Table of work function, maximum atomic spin moment and density of states near the Fermi level for films that contain nickel

Listed here are 11 films that contain nickel with their work function, maximum atomic spin moment and density of states near the Fermi level. These are calculated values, obtained with r2SCAN in VASP, not measurements. The crystal structures were relaxed beforehand with PBE, a different method from the one used for the values here.

```
crystal          crystal structure                    film  work function (eV)  max. spin moment of an atom (μB)  DOS within 0.2 eV of the Fermi level (states/eV per atom)
Co2NiIr(110)                  Pmmm                   8.4 Å                 5.1                              2.09                                                       1.06
FeNi2Pt(110)                  Pmmm                   8.5 Å                 5.1                              3.30                                                       0.88
Ni4Pt3(100)                   C2/m                   5.3 Å                 5.1                              1.07                                                       1.01
Ni3Pd(111)              Cu3Au type                   6.3 Å                 4.7                              1.02                                                       0.92
Ni2Pd(10-10)             CdI2 type                   4.6 Å                 4.7                              1.02                                                       0.96
CoNiCu(010)                   Imm2                   9.0 Å                 4.5                              2.06                                                       0.82
Fe3Ni2(110)                 I4/mmm                   3.5 Å                 4.5                              3.14                                                       0.94
KNi2S2(101)                 I4/mmm                   3.7 Å                 4.3                              0.38                                                       0.31
FeNi(11-20)                   R-3m                   5.0 Å                 4.3                              3.19                                                       0.95
FeNi2(100)                  I4/mmm                   6.3 Å                 4.2                              3.19                                                       0.79
La2Ni2SiC3(010)                  –  9 Å, Si at the surface                 4.2                              0.11                                                       0.37
```

The maximum atomic spin moment ranges from 0.11 μB for La2Ni2SiC3(010) to 3.30 μB for FeNi2Pt(110). For these crystals the maximum atomic spin moment and the density of states near the Fermi level appear unrelated, at least in any way that is clear from the table. For the 4 crystals that contain iron, the mean maximum atomic spin moment comes to 3.21 μB. The remaining crystals give a mean of 1.11 μB.